Crystals that contain manganese: volume per atom and density

This table holds volume per atom and density of 13 crystals that contain manganese. None of it is measured. I calculated everything with MACE-MPA-0 in MACE 0.3.16. The mean atomic mass is not a calculated result. It follows from the formula.

| crystal | mean atomic mass (u) | volume per atom (Å³) | density (g/cm³) |
|---|---|---|---|
| Li2Mn3CoO8 (R-3m) | 26 | 10.18 | 4.26 |
| Mn4ZnO8 (C2/m) | 32 | 11.88 | 4.44 |
| Mn2SbCl (P-6m2) | 67 | 21.66 | 5.12 |
| MnCoSi (half-Heusler) | 47 | 13.50 | 5.82 |
| VMnAsP (P3m1) | 53 | 13.84 | 6.35 |
| BaMn2As2 (I4/mmm) | 79 | 20.47 | 6.44 |
| MnFe2NiB4 (Pm) | 34 | 7.85 | 7.10 |
| Mn5C2 (C2/c) | 43 | 9.01 | 7.87 |
| Mn3Fe3Ge2 (P-6m2) | 60 | 11.77 | 8.42 |
| Mn2Fe3 (Immm) | 55 | 10.68 | 8.63 |
| Mn2Fe3Ni4Pt (P4mm) | 71 | 12.37 | 9.49 |
| ZrMnInAu (P4mm) | 114 | 18.70 | 10.17 |
| HfVMn (Imma) | 95 | 15.21 | 10.35 |

A larger volume per atom tends to go with a higher mean atomic mass, though not in every case. One exception: Mn2SbCl has a larger volume per atom than HfVMn, 21.66 Å³ against 15.21 Å³, but its mean atomic mass is lower, 67 u against 95 u. The volume per atom is largest for Mn2SbCl, with 21.66 Å³, and smallest for MnFe2NiB4, with 7.85 Å³.